We calculated the minimum direct gaps of 7 crystals of space group P4/mmm that contain oxygen. The method was LDA, and the program was FLEUR. The results fill the table below. The crystal structures were relaxed beforehand with a different method, PBE. No calculation went into the mean atomic mass. The formula determines it.

<table>
<tr><th>crystal</th><th>minimum direct gap (eV)</th><th>mean atomic mass (u)</th></tr>
<tr><td>TaInGe2O6</td><td>1.550</td><td>53.7</td></tr>
<tr><td>Sr2ZrSnO6</td><td>2.605</td><td>48.1</td></tr>
<tr><td>Ba2TiSnO6</td><td>1.813</td><td>53.7</td></tr>
<tr><td>ZrSnPb2O6</td><td>2.289</td><td>72.0</td></tr>
<tr><td>TaInSn2O6</td><td>1.751</td><td>62.9</td></tr>
<tr><td>ZrHfPb2O6</td><td>2.255</td><td>78.0</td></tr>
<tr><td>TaInPb2O6</td><td>2.321</td><td>80.6</td></tr>
</table>

The minimum direct gap and the mean atomic mass show no clear link in this table. The 3 crystals that contain zirconium have a mean minimum direct gap of 2.383 eV. The others average 1.859 eV. The series TaInGe2O6 1.550 eV, TaInSn2O6 1.751 eV, TaInPb2O6 2.321 eV swaps one element for the next one down its group. The minimum direct gap increases at each step. The minimum direct gap ranges from 1.550 eV for TaInGe2O6 up to 2.605 eV for Sr2ZrSnO6.